Computed lattice parameter a and density for a set of crystals with the cubic perovskite structure

The 10 crystals with the cubic perovskite structure below are listed with their lattice parameter a and density, computed by PET-OMAD-S in UPET. Unlike the other columns, the mean atomic mass requires no calculation beyond the formula.

```
crystal  a (Å)  mean atomic mass (u)  density (g/cm³)
CsSnBr3   5.76                 98.27            4.278
CsGeBr3   5.47                 89.05            4.524
CsPbBr3   5.87                115.96            4.753
SrNbO3    4.02                 45.70            5.840
KTaSe3    5.04                 91.39            5.923
TiSnO3    3.90                 42.91            6.019
HfPbS3    4.90                 96.37            6.808
BaMoO3    4.02                 56.26            7.208
TaAgO3    3.95                 67.36            9.062
PbGeO3    3.84                 65.57            9.603
```

The table shows a broad inverse relation between density and lattice parameter a: a higher density usually accompanies a smaller lattice parameter a. Counter to this, BaMoO3 combines a higher density than TiSnO3 (7.208 g/cm³ against 6.019 g/cm³) with a larger lattice parameter a (4.02 Å against 3.90 Å). Mean lattice parameter a: 3.95 Å for the 5 crystals that contain oxygen, 5.41 Å for the rest. Similar density does not imply similar lattice parameter a: SrNbO3 and KTaSe3 have values of density of 5.840 g/cm³ and 5.923 g/cm³, yet values of lattice parameter a of 4.02 Å and 5.04 Å. The lattice parameter a is largest for CsPbBr3 and smallest for PbGeO3, at 5.87 Å and 3.84 Å respectively.